Table of formation energy and band gap for crystals that contain gallium

Below are 10 crystals that contain gallium with their formation energy and band gap, all computed with r2SCAN using VASP.

| crystal | formation energy (eV/atom) | band gap (eV) |
|---|---|---|
| ScAl2GaN4 (P2/m) | -1.29 | 2.2 |
| Ga7As3P4 (R3m) | -0.48 | 1.4 |
| Al5Ga3Sb2As6 (Cm) | -0.46 | 1.1 |
| Al3Ga2In5As10 (Pm) | -0.45 | 0.6 |
| AlGaIn8As10 (Cm) | -0.41 | 0.3 |
| GaPt6Bi (P4/mmm) | -0.24 | 0.0 |
| AlGaIn2Sb4 (I-42m) | -0.23 | 0.5 |
| GaWB (Cmcm) | -0.13 | 0.0 |
| Mg2GaTl (F-43m) | 0.11 | 0.0 |
| GaAuIN (R3m) | 0.18 | 0.0 |

Mean band gap: 0.9 eV for the 5 crystals that contain aluminium, 0.3 eV for the remaining ones. Sorting by formation energy roughly reverses the order by band gap, with smaller band gaps mostly among crystals of higher formation energy. An exception: AlGaIn2Sb4 has a higher formation energy than AlGaIn8As10 (-0.23 eV/atom against -0.41 eV/atom), yet its band gap is larger (0.5 eV against 0.3 eV).